For 11 crystals that contain tin, the effective electron masses were calculated with PBEsol+D3, using SIESTA 5.4.2, and are given in the following table. All calculations use structures relaxed beforehand with PBEsol. The mean atomic mass given in the table is not a result of the calculations but follows directly from the chemical formula.

```
crystal     structure  electron mass (mₑ)  mean atomic mass (u)
Sn5PbC6          P3m1                0.07                    73
Sn3N4           Fd-3m                0.08                    59
SiGeSn2O8         I-4                0.20                    39
SiGe2SnO8        Immm                0.25                    35
Na2ZnSnO4        C2/m                0.30                    37
Si4GeSn3C8        R3m                0.31                    40
Si4Ge3SnC8        R3m                0.32                    34
Sr2SnO4        I4/mmm                0.35                    51
Si6SnC7           R3m                0.40                    27
Sn2CO6           C222                0.40                    38
Si2GeSnO8        P321                0.61                    31
```

A higher mean atomic mass goes, as a rule, with a smaller effective electron mass. A counterexample is provided by Sr2SnO4 and SiGe2SnO8. The mean atomic mass is 51 u for Sr2SnO4 and 35 u for SiGe2SnO8, so that of Sr2SnO4 is higher. The effective electron mass is 0.35 mₑ for Sr2SnO4 and 0.25 mₑ for SiGe2SnO8, so that of Sr2SnO4 is larger. A further exception is Sn2CO6, whose mean atomic mass of 38 u is higher than the 34 u of Si4Ge3SnC8, while its effective electron mass of 0.40 mₑ is larger than that of Si4Ge3SnC8 (0.32 mₑ). The largest effective electron mass in the table belongs to Si2GeSnO8, with 0.61 mₑ, and the smallest to Sn5PbC6, with 0.07 mₑ.